## Calculated volume per atom and minimum direct gap of crystals of three elements

We report here the volume per atom and minimum direct gap of 14 crystals of three elements, as calculated at the LDA level in SIESTA. Unlike the other columns, the mean atomic mass is obtained from the formula rather than from the calculations.

| crystal | volume per atom (Å³) | mean atomic mass (u) | minimum direct gap (eV) |
|---|---|---|---|
| MgAl2O4 (spinel) | 9.30 | 20.32 | 5.493 |
| MgTiO3 (P4mm) | 11.57 | 24.03 | 3.087 |
| V2ZnO6 (C2/m) | 10.35 | 29.25 | 2.156 |
| MgZn2O3 (Imm2) | 11.48 | 33.84 | 1.683 |
| InAlN2 (Pna2_1) | 12.48 | 42.45 | 1.875 |
| Al2BAs3 (Imm2) | 19.29 | 48.26 | 1.040 |
| Zr3Hf2O10 (R-3m) | 10.53 | 52.71 | 3.645 |
| Rb2PdC2 (P-3m1) | 24.61 | 60.28 | 1.608 |
| SrBrF (P4/nmm) | 20.31 | 62.17 | 5.236 |
| CaHgO2 (R-3m) | 16.20 | 68.17 | 2.845 |
| InSbSe3 (R3m) | 25.39 | 94.70 | 0.588 |
| ZrPtSe4 (P2_1/m) | 22.36 | 100.36 | 0.267 |
| ScAuGe (half-Heusler) | 19.36 | 104.85 | 1.067 |
| ZrCoBi (half-Heusler) | 18.95 | 119.71 | 1.737 |

Of the crystals considered, MgAl2O4 has the largest minimum direct gap, at 5.493 eV, whereas ZrPtSe4, at 0.267 eV, has the smallest. Broadly speaking, the volume per atom and the minimum direct gap move in opposite directions: where the former is larger, the latter is usually smaller.

This tendency is not without exceptions. SrBrF has a larger volume per atom than MgZn2O3 (20.31 Å³ against 11.48 Å³), yet its minimum direct gap is larger (5.236 eV against 1.683 eV). The mean minimum direct gap is 3.151 eV for the 6 crystals that contain oxygen and 1.677 eV for those that do not.